**A table of maximum atomic spin moment and work function for sheets that contain chlorine**

Below are 14 sheets that contain chlorine with their maximum atomic spin moment and work function, each calculated with rev-vdW-DF2 using VASP.

| crystal | form | max. spin moment of an atom (μB) | work function (eV) |
|---|---|---|---|
| MnFeCl4 | single layer | 4.4 | 5.77 |
| FeRuCl6 | single layer | 3.7 | 6.39 |
| FeCuCl4 | 2 layers | 3.7 | 6.39 |
| TiFeCl6 | single layer | 3.6 | 5.97 |
| FeNiCl4 | single layer | 3.5 | 5.86 |
| CdFeCl4 | 2 layers | 3.5 | 5.73 |
| FeCl2 | turned 180°, Cl over Cl | 3.5 | 5.69 |
| FeClO | single layer | 3.4 | 6.58 |
| VCrCl6 | 2 layers | 2.9 | 6.05 |
| CoSnCl6 | 2 layers | 2.5 | 6.53 |
| VClO | single layer | 1.9 | 5.36 |
| VCl3 | single layer | 1.8 | 5.97 |
| TiCl3 | 2 layers | 0.8 | 5.37 |
| CuCl2 | 3 layers | 0.5 | 6.72 |

Knowing the work function of a crystal here tells you little about its maximum atomic spin moment. In this table, CuCl2 has the largest work function, at 6.72 eV, and VClO the smallest, at 5.36 eV.